**Computed defect formation energy, maximum shift of a host atom and maximum gap near the Fermi level of point defects in crystals that contain indium**

Listed below are 16 point defects in crystals that contain indium with their defect formation energy, maximum shift of a host atom and maximum gap near the Fermi level, all calculated with PBEsol in VASP.

| crystal | crystal structure | defect | defect formation energy (eV) | max. shift of a host atom (Å) | max. gap near the Fermi level (eV) |
|---|---|---|---|---|---|
| MgAlInO4 | Imma | O interstitial, cell of 29 atoms | 1.049 | 0.82 | 2.506 |
| ScGa2InO6 | R3 | Sc interstitial, cell of 41 atoms | 1.576 | 0.54 | 2.384 |
| AlInO3 | R32 | In vacancy, cell of 39 atoms | 7.350 | 0.47 | 2.306 |
| ScAlGaInN4 | P2/m | In-on-Al antisite, cell of 32 atoms | 3.448 | 0.13 | 1.894 |
| Al4GaInN6 | Cm | Al vacancy (site 4 of 4), cell of 35 atoms | 9.222 | 0.29 | 1.570 |
| AlGa4InN6 | Cm | In-on-Ga antisite (site 4 of 4), cell of 36 atoms | 1.258 | 0.16 | 1.500 |
| AlInCu2O4 | P2/m | Cu vacancy (site 2 of 2), cell of 31 atoms | 1.414 | 0.11 | 1.480 |
| ScInCu2O4 | P-3m1 | Cu vacancy, cell of 31 atoms | 1.338 | 0.14 | 1.215 |
| ScInN2 | Pmc2_1 | Sc vacancy, cell of 31 atoms | 10.278 | 0.33 | 1.145 |
| In2SiGeO7 | Cm | Ge interstitial, cell of 34 atoms | 3.293 | 0.77 | 0.939 |
| Cs2InAgCl6 | Fm-3m | In interstitial, cell of 31 atoms | 1.694 | 2.03 | 0.812 |
| AlInAs2 | P-4m2 | In-on-Al antisite, cell of 32 atoms | 0.483 | 0.14 | 0.595 |
| InGaZnO4 | R3m | Ag interstitial, cell of 29 atoms | 4.591 | 0.16 | 0.487 |
| Ga3In2N5 | R3m | Ga-on-In antisite (site 1 of 2), cell of 30 atoms | −1.477 | 0.18 | 0.300 |
| GaInN2 | P3m1 | In interstitial, cell of 37 atoms | 7.094 | 0.83 | 0.253 |
| InAlSb2 | P3m1 | In-on-Sb antisite (next to 3 Al and 1 In), cell of 36 atoms | 1.694 | 0.18 | 0.249 |

Values of maximum gap near the Fermi level range from 0.249 eV for the In-on-Sb antisite in InAlSb2 up to 2.506 eV for the O interstitial in MgAlInO4. No clear relation between maximum gap near the Fermi level and defect formation energy appears in this table. The In interstitial in GaInN2 and the In-on-Sb antisite in InAlSb2 have nearly the same maximum gap near the Fermi level (0.253 eV and 0.249 eV) but clearly different defect formation energy: 7.094 eV against 1.694 eV. Energies refer to neutral defects and to atoms exchanged with the pure elements.